The following table gives calculated values for the minimum direct gap and mean nearest-neighbour distance of 15 crystals that contain zinc. The calculations were carried out in Quantum ESPRESSO with PBEsol.

```
crystal,structure,minimum direct gap (eV),mean nearest-neighbour distance (Å)
ZnCd3Te4,P3m1,0.6,2.7461
MgZnAl4Te8,F-43m,0.8,2.7244
Mg3Zn3Te5S,P3m1,1.3,2.6041
Mg2Zn4Te3Se3,P3m1,0.6,2.5294
MgZnAl4Se8,F-43m,1.7,2.5069
ZnCd3S4,P-4m2,1.1,2.4554
MgZn3Se4,P3m1,1.4,2.4516
ZnPbS2,R3m,1.6,2.4421
ZnGaAsS,R3m,0.9,2.3676
BaZnF4,R-3m,4.4,2.2175
Mg4Zn3O7,R3m,2.3,2.1114
BaZnO2,P3_121,2.4,2.0990
CaZnO2,I4_1/amd,3.1,2.0715
TiZn2SnO6,R3,2.7,1.9585
ZnGeO3,R-3,2.6,1.9033
```

There is a general tendency for the minimum direct gap to be smaller where the mean nearest-neighbour distance is larger. Not every crystal fits this picture. For MgZnAl4Se8 the mean nearest-neighbour distance is 2.5069 Å, which is larger than the 2.3676 Å of ZnGaAsS, but for ZnGaAsS the minimum direct gap is 0.9 eV, and that of MgZnAl4Se8, 1.7 eV, is larger. The same kind of deviation appears for BaZnF4 and ZnGeO3. The mean nearest-neighbour distance is larger for BaZnF4 (2.2175 Å) than for ZnGeO3 (1.9033 Å), and yet BaZnF4 has the larger minimum direct gap, 4.4 eV compared with 2.6 eV.